### Computed band gap, bulk modulus, lattice parameter c and transverse speed of sound for crystals of space group Cmc2_1 that contain selenium

Calculations with PBEsol in the unnamed code have now been completed for 6 crystals of space group Cmc2_1 that contain selenium, and the table presents the resulting band gap, bulk modulus, lattice parameter c and transverse speed of sound.

```
crystal    band gap (eV)  bulk modulus (GPa)  c (Å)  transverse speed of sound (km/s)
K2SeS2              0.97               20.14   7.30                             2.145
CdHg2SeS2           0.00               56.93   6.87                             1.485
Mg2CdSeS2           2.28               55.20   6.65                             2.183
Ag2SiSe3            0.40               53.50   6.65                             1.627
MnSe                1.33               51.54   6.67                             1.508
CdHg2Se2S           0.00               54.10   6.97                             1.436
```

Crystals with a larger band gap tend to have a higher transverse speed of sound as well, although the relation is not strict. This does not hold for MnSe and K2SeS2. The band gap is 1.33 eV for MnSe and 0.97 eV for K2SeS2, while the transverse speed of sound is 1.508 km/s and 2.145 km/s, so the transverse speed of sound of MnSe is lower.